# Electron affinity and ionisation energy of single layers

All electron affinity and ionisation energy values in the following table come from MS2 calculations in GPAW. The table covers 17 single layers. Before these calculations, I relaxed the crystal structures with a different method, PBEsol.

| crystal | electron affinity (eV) | ionisation energy (eV) |
|---|---|---|
| HfVS4 | 6.3 | 6.4 |
| VS2 | 5.9 | 6.2 |
| Ti3SeS5 | 5.6 | 5.6 |
| ZrTiSe4 | 5.4 | 5.5 |
| TiTe2 | 5.2 | 5.3 |
| Hf4Se3S5 | 5.1 | 6.1 |
| CdSe | 4.5 | 5.2 |
| MoS2 | 4.3 | 6.1 |
| ZrHfTeO3 | 4.2 | 5.2 |
| WMoS4 | 4.1 | 6.0 |
| P | 4.0 | 5.2 |
| MoSe2 | 3.9 | 5.5 |
| MoTe2 | 3.8 | 5.0 |
| PbSe | 3.1 | 4.4 |
| SnO | 2.6 | 5.8 |
| PbO | 2.0 | 4.9 |
| MgO | 1.8 | 5.0 |

The highest ionisation energy in the table belongs to HfVS4 (6.4 eV), the lowest to PbSe (4.4 eV). I see a tendency for ionisation energy and electron affinity to go up together, with some exceptions. Among the exceptions I count SnO and CdSe. Here the crystal with the higher ionisation energy, SnO (5.8 eV against 5.2 eV), has the smaller electron affinity (2.6 eV against 4.5 eV). Another pair that breaks the pattern is WMoS4 and TiTe2. Of the two, WMoS4 has the higher ionisation energy (6.0 eV against 5.3 eV), but its electron affinity of 4.1 eV is smaller than the 5.2 eV found for TiTe2. The 6 crystals that contain sulfur have a mean ionisation energy of 6.1 eV. For the others the mean is 5.2 eV.